**Calculated minimum direct gaps of crystals that contain germanium**

The 12 crystals that contain germanium below are listed with their minimum direct gaps, computed by G0W0@PBE in VASP. Structures: relaxed with PBEsol prior to these calculations. Unlike the other columns, the mean atomic mass requires no calculation beyond the formula.

\begin{tabular}{lrr}
\hline
crystal & mean atomic mass (u) & minimum direct gap (eV) \\
\hline
SiGeO4 (C2) & 27.45 & 7.43 \\
Ga2SiGeO7 (Cm) & 32.01 & 5.12 \\
GeSiC2 (P6\_3mc) & 31.18 & 4.50 \\
SrTi2GeO6 (P4mm) & 35.20 & 4.09 \\
SrTi2GeO6 (P4/mmm) & 35.20 & 3.54 \\
SiGeSn2O8 (P2/m) & 38.84 & 3.30 \\
HfGeO4 (Pmmn) & 52.52 & 2.48 \\
HfGeSn2N4 (Cm) & 68.07 & 2.13 \\
TiNiGe (half-Heusler) & 59.73 & 2.03 \\
Si2Ge (Imm2) & 42.93 & 1.55 \\
SiGe (P-3m1) & 50.36 & 1.26 \\
Si5Ge3 (P-43m) & 44.79 & 0.91 \\
\hline
\end{tabular}

A larger minimum direct gap mostly goes with a lower mean atomic mass in these crystals. An exception is HfGeSn2N4: its minimum direct gap is larger than that of Si5Ge3 (2.13 eV against 0.91 eV), yet its mean atomic mass is higher (68.07 u against 44.79 u). SiGeO4 has the largest minimum direct gap in the table, 7.43 eV. The smallest is that of Si5Ge3, 0.91 eV. For the 6 members that contain oxygen, the mean minimum direct gap is 4.33 eV. For all other members it is 2.06 eV.